# Results on minimum optical phonon frequency, mean nearest-neighbour distance and maximum zone-centre phonon frequency without LO shift for crystals of space group R3

For 12 crystals of space group R3, the minimum optical phonon frequency, mean nearest-neighbour distance and maximum zone-centre phonon frequency without LO shift have been calculated with PET-OMat-S, using UPET. The results are collected in the table below. The mean atomic mass listed in the table is not a result of the calculations but follows directly from the chemical formula.

```
crystal     mean atomic mass (u)  min. optical phonon at Γ (cm⁻¹)  mean nearest-neighbour distance (Å)  max. phonon at Γ, no LO shift (cm⁻¹)
PtIr3Sn4                     156                            44.37                                 2.73                                 183.9
NiAuSn2                      123                            49.83                                 2.64                                 225.4
Pd4Si3Ge                      73                            66.06                                 2.58                                 256.4
Ti2RuBiO6                     50                            65.95                                 2.04                                 564.1
MnFe2BiO6                     47                          −470.29                                 2.03                                 591.0
Sc2MnFeO6                     30                          −520.84                                 2.02                                 603.7
FeCuGe2O6                     36                            92.76                                 1.93                                 638.1
TiVMn2O6                      30                           −65.97                                 1.95                                 640.0
TiTaMn2O6                     43                           132.23                                 2.01                                 646.3
HfMnNi2O6                     45                           149.39                                 1.98                                 655.2
SrCrFeAsO6                    37                           −38.48                                 1.94                                 709.0
MgCu2WO6                      43                          −100.67                                 1.99                                 739.2
```

Crystals with a larger mean nearest-neighbour distance tend to have a lower maximum zone-centre phonon frequency without LO shift, although the relation is not strict. One departure from the trend concerns MgCu2WO6 and FeCuGe2O6. With a mean nearest-neighbour distance of 1.99 Å, MgCu2WO6 lies above FeCuGe2O6 at 1.93 Å, but its maximum zone-centre phonon frequency without LO shift, 739.2 cm⁻¹, is higher than that of FeCuGe2O6, 638.1 cm⁻¹. In the phonon table, negative frequencies denote imaginary modes, which indicate that the structure is not stable in this form.